**Computed gap between filled and empty levels and maximum atomic spin moment of oxygen-doped crystals**

This table collects calculated values of gap between filled and empty levels and maximum atomic spin moment for 6 oxygen-doped crystals. The calculations used PBE as implemented in CP2K 2026.2. The crystal structures had been relaxed beforehand with a different method, PBEsol.

\begin{tabular}{lrrrr}
\hline
crystal & crystal structure & defect & gap between filled and empty levels (eV) & max. spin moment of an atom (μB) \\
\hline
AlBN2 & P-4m2 & O-doped, cell of 32 atoms & 0.00 & 0.59 \\
AlTlF4 & I4/mcm & O-doped, cell of 24 atoms & 0.48 & 0.51 \\
BN & Cmc2\_1 & O-doped, +1.6\% biaxial strain in the (11-20) plane, cell of 32 atoms & 0.59 & 0.93 \\
LiCl & Immm & O-doped, +1.6\% biaxial strain in the (110) plane, cell of 32 atoms & 0.85 & 0.92 \\
BAs & – & O-doped, sheet, cell of 32 atoms & 0.08 & 0.18 \\
Si2GeN4 & P2\_1/m & O-doped, cell of 28 atoms & 0.43 & 0.74 \\
\hline
\end{tabular}

The maximum atomic spin moment broadly follows the gap between filled and empty levels. O-doped AlTlF4 and O-doped AlBN2 form an exception. The gap between filled and empty levels of O-doped AlTlF4 (0.48 eV) is larger than that of O-doped AlBN2 (0.00 eV). Even so, the maximum atomic spin moment of O-doped AlTlF4 (0.51 μB) is smaller than that of O-doped AlBN2 (0.59 μB). A mean gap between filled and empty levels of 0.22 eV holds for the 3 crystals that contain boron. The rest have a mean of 0.59 eV. Among these crystals, O-doped LiCl reaches the largest gap between filled and empty levels. The crystal with the smallest gap between filled and empty levels is O-doped AlBN2.